This table holds energy above the bulk, mean nearest-neighbour distance and work function of 9 sheets that contain zirconium, all worked out by calculation in CP2K 2026.2 with LDA.

| crystal | form | energy above the bulk (J/m²) | mean nearest-neighbour distance (Å) | work function (eV) |
|---|---|---|---|---|
| ZrSnSe3S | single layer | 0.213 | 2.5954 | 6.034 |
| ZrTiSe4 | 3 layers | 0.278 | 2.5556 | 5.535 |
| Zr2Se3S | single layer | 0.247 | 2.5871 | 5.455 |
| ZrTiPTe2 | single layer | 0.291 | 2.6223 | 5.241 |
| ZrTeSe | 3 layers | 0.245 | 2.7227 | 5.172 |
| ZrTiTe4 | 3 layers | 0.333 | 2.7708 | 5.150 |
| ZrTe2 | 3 layers | 0.320 | 2.8642 | 5.141 |
| ZrTe5 | single layer | 0.167 | 2.8847 | 4.674 |
| ZrCl | 2 layers | 0.204 | 2.5845 | 4.097 |

There is no clear relation between the energy above the bulk and the work function in this table. Mean energy above the bulk: 0.301 J/m² for the 3 crystals that contain titanium, 0.233 J/m² for the rest.